Listed below are 12 point defects in crystals that contain carbon with their change in volume per atom, distance to the site's neighbours and density of states near the Fermi level, all calculated in the unnamed code with r2SCAN.

```
crystal    crystal structure                      defect  change in volume (%)  mean distance to neighbours (Å)  DOS within 0.4 eV of the Fermi level (states/eV per atom)
Zr5Al2C3                R-3m  Hf-doped, cell of 30 atoms                −0.342                            2.266                                                        0.3
Ti4HgPbC2              P-6m2  Bi-doped, cell of 32 atoms                 0.250                            3.099                                                        0.5
GePb3C2                 P3m1                       25% B                 0.373                            2.362                                                        0.2
Nb4SiC3             P6_3/mmc                    4.17% Hf                 0.466                            2.233                                                        0.4
GaMo2C              P6_3/mmc  Nb-doped, cell of 32 atoms                 0.514                            2.156                                                        0.6
GePb2C                   R3m                       25% N                 0.615                            2.418                                                        0.3
Si3C                     R3m                     6.25% B                 0.842                            2.062                                                        0.1
TaSiC2                  P3m1  In-doped, cell of 48 atoms                 1.861                            2.171                                                        0.2
Nb2AlC              P6_3/mmc                      25% Cd                 2.510                            3.100                                                        0.4
YC2                   I4/mmm  Si-doped, cell of 24 atoms                 2.537                            1.727                                                        0.3
Mn3SnC                 Pm-3m  Ge-doped, cell of 40 atoms                 5.342                            2.316                                                        0.6
VSiC2                   P3m1                      25% Bi                14.438                            2.439                                                        0.2
```

The change in volume per atom does not follow the density of states near the Fermi level in any clear way here. At 14.438 %, the change in volume per atom of VSiC2 with 25% Bi is the largest in the table. That of Hf-doped Zr5Al2C3, at −0.342 %, is the smallest.